For 13 crystals of space group C2 I have computed the mean nearest-neighbour distance and density of states near the Fermi level with PBEsol, using the unnamed plane-wave code. The results are collected in the table below.

```
crystal     mean nearest-neighbour distance (Å)  DOS within 0.2 eV of the Fermi level (states/eV per atom)
AuPd5C2                                  2.0527                                                       0.33
TiNiSi2Ge2                               2.5221                                                       0.53
NiCu4Sn                                  2.5524                                                       0.40
AgAuSn6Bi2                               2.8909                                                       0.47
Pd5PtC2                                  2.0423                                                       0.46
NbNiSi2Ge2                               2.6101                                                       0.59
Au5Sn                                    2.8888                                                       0.28
HfTiSi2Ge2                               2.6169                                                       0.34
Cd2Pb2Sb3P                               2.6629                                                       0.11
AuPdSn6Bi2                               2.8186                                                       0.45
AgAu2Pt3                                 2.7771                                                       0.75
AgAuSn3                                  2.8074                                                       0.37
CuAuSn6Bi2                               2.7934                                                       0.47
```

I can see no clear relation between density of states near the Fermi level and mean nearest-neighbour distance in this table. Of the crystals in the table, AgAu2Pt3 has the highest density of states near the Fermi level, 0.75 states/eV per atom, and Cd2Pb2Sb3P the lowest, 0.11 states/eV per atom.